**Calculated values of volume per atom, band gap and width of the top valence band across crystals of two elements**

For 6 crystals of two elements, the volume per atom, band gap and width of the top valence band were calculated with PBEsol using the unnamed code, and the results are collected in the table below.

| crystal | structure | volume per atom (Å³) | band gap (eV) | top valence band width (eV) |
|---|---|---|---|---|
| MgBr2 | CdI2 type | 27.81 | 4.3 | 1.47 |
| PbF2 | fluorite | 17.10 | 4.3 | 2.08 |
| TiO2 | anatase | 11.31 | 2.1 | 0.84 |
| Ta2O5 | C2 | 10.96 | 2.4 | 0.72 |
| BN | Pm-3n | 7.19 | 4.4 | 3.15 |
| Be3N2 | P6_3/mmc | 6.77 | 3.2 | 1.75 |

Of the crystals listed, BN has the largest band gap (4.4 eV) and TiO2 the smallest (2.1 eV). On the whole, the width of the top valence band tends to rise with the band gap. Compare MgBr2 with Be3N2: the former has the larger band gap, at 4.3 eV against 3.2 eV, but its width of the top valence band of 1.47 eV is smaller than the 1.75 eV of Be3N2.